Maximum gap near the Fermi level, distance to the site's neighbours and change in volume per atom of point defects in crystals that contain strontium

The maximum gap near the Fermi level, distance to the site's neighbours and change in volume per atom given here for 17 point defects in crystals that contain strontium are calculated values, obtained with PBEsol in VASP.

\begin{tabular}{lrrrrr}
\hline
crystal & crystal structure & defect & max. gap near the Fermi level (eV) & mean distance to neighbours (Å) & change in volume (\%) \\
\hline
SrCO3 & R-3c & Mg-doped, cell of 40 atoms & 4.47 & 2.17 & -5.790 \\
SrSnO3 & R-3 & V-doped, cell of 30 atoms & 1.91 & 1.97 & -2.207 \\
Sr2NCl & R-3m & O-doped, +1\% biaxial strain in the (0001) plane, cell of 28 atoms & 1.72 & 2.64 & -0.999 \\
SrTiO3 & cubic perovskite & Mg-doped, cell of 40 atoms & 1.84 & 2.71 & -0.889 \\
SrMg2Bi2 & P-3m1 & 16.7\% Sn & 0.55 & 2.87 & -0.639 \\
Sr2TiO4 & I4/mmm & V-doped, cell of 35 atoms & 1.46 & 1.92 & -0.573 \\
BaSrNiWO6 & F-43m & La-doped, cell of 40 atoms & 0.79 & 2.73 & -0.174 \\
SrLiIn3P4 & P-43m & 16.7\% Cd & 0.33 & 2.61 & 0.014 \\
SrCd2As2 & P-3m1 & La-doped, cell of 30 atoms & 0.26 & 3.10 & 0.057 \\
SrMgSe2 & R-3m & 7.14\% Br, −1.5\% biaxial strain in the (0001) plane & 2.26 & 3.05 & 0.723 \\
SrLi2Nb2O7 & Cmcm & F-doped, cell of 24 atoms & 1.97 & 2.14 & 0.754 \\
Sr2CaTeO6 & P2\_1/c & 8.33\% N & 2.12 & 1.98 & 1.172 \\
SrClF & P4/nmm & Se-doped, cell of 24 atoms & 4.03 & 3.27 & 1.656 \\
Sr2ZrTiO6 & I4/m & Y-doped, cell of 40 atoms & 2.73 & 2.19 & 1.892 \\
BaSrTi2O6 & Cm & Sn-doped, cell of 30 atoms & 2.17 & 2.05 & 1.980 \\
SrAu2O4 & I4\_1/a & Ba-doped, cell of 28 atoms & 1.47 & 2.71 & 2.119 \\
Sr2GaSbO6 & P4/mbm & Pb-doped, cell of 40 atoms & 0.79 & 2.14 & 4.952 \\
\hline
\end{tabular}

The largest change in volume per atom in the table is found for Pb-doped Sr2GaSbO6 (4.952 %), the smallest for Mg-doped SrCO3 (-5.790 %). No clear relation between the change in volume per atom and the maximum gap near the Fermi level is apparent in this table.